# Point defects in crystals that contain cadmium: maximum shift of a host atom and outward shift of the neighbours

We look at 17 point defects in crystals that contain cadmium. Their maximum shift of a host atom and outward shift of the neighbours were calculated with PBEsol. The code was the unnamed code.

| crystal | crystal structure | defect | max. shift of a host atom (Å) | mean outward shift of neighbours (Å) |
|---|---|---|---|---|
| ZnCd3S4 | P-42m | Cd vacancy (site 2 of 2), −0.5% biaxial strain in the (001) plane, cell of 31 atoms | 0.17 | -0.14 |
| Cd6TeSe5 | P3m1 | Te-on-Se antisite (site 5 of 5), cell of 36 atoms | 0.14 | 0.14 |
| Cd3SeS2 | Cm | Se vacancy (site 1 of 2), cell of 35 atoms | 0.72 | -0.36 |
| Cd8Te3Se5 | Cm | Se vacancy (site 3 of 5), cell of 31 atoms | 0.86 | -0.25 |
| Zn2Cd3O5 | R-3m | O vacancy (site 2 of 3), cell of 29 atoms | 0.12 | -0.01 |
| Sc6InCd | P-6m2 | Cd-on-Sc antisite (site 2 of 2), cell of 24 atoms | 0.08 | -0.01 |
| CdTe | zinc blende | Cd vacancy, cell of 31 atoms | 0.29 | -0.29 |
| HfCdO3 | R3c | Cd vacancy, cell of 69 atoms | 0.18 | 0.17 |
| Al4CdP4Se | R3m | P vacancy (site 2 of 4), cell of 39 atoms | 0.38 | -0.17 |
| HgCdTe2 | Cm | Cd vacancy (site 1 of 3), cell of 35 atoms | 0.34 | -0.30 |
| MgZnCd2S4 | Pm | S vacancy (next to 1 Cd, 1 Mg and 2 Zn), −1.2% biaxial strain in the (001) plane, cell of 31 atoms | 0.94 | -0.18 |
| MgCdSeS | Pmm2 | Mg-on-Cd antisite, cell of 32 atoms | 0.07 | -0.06 |
| Cd5Se2S3 | R3m | Cd vacancy (site 2 of 5), cell of 29 atoms | 0.31 | -0.10 |
| Zn2CdSe3 | P6_3mc | Cd vacancy, cell of 47 atoms | 0.30 | -0.28 |
| Cd2SnO4 | Pbam | O vacancy (5-fold site), cell of 27 atoms | 0.08 | -0.04 |
| Mg2ZnCdO4 | Pm | O vacancy (next to 1 Cd, 1 Mg and 2 Zn), +0.8% biaxial strain in the (001) plane, cell of 31 atoms | 0.50 | -0.08 |
| MgCd5Se6 | P3m1 | Cd vacancy (site 1 of 5), cell of 47 atoms | 0.18 | -0.16 |

The S vacancy in MgZnCd2S4 has the largest maximum shift of a host atom, at 0.94 Å. The Mg-on-Cd antisite in MgCdSeS has the smallest, at 0.07 Å. There is a tendency here. A larger outward shift of the neighbours mostly means a smaller maximum shift of a host atom. The Cd vacancy in HfCdO3 and the Mg-on-Cd antisite in MgCdSeS are one exception. The outward shift of the neighbours of the Cd vacancy in HfCdO3 is larger (0.17 Å against -0.06 Å). But its maximum shift of a host atom is larger (0.18 Å against 0.07 Å).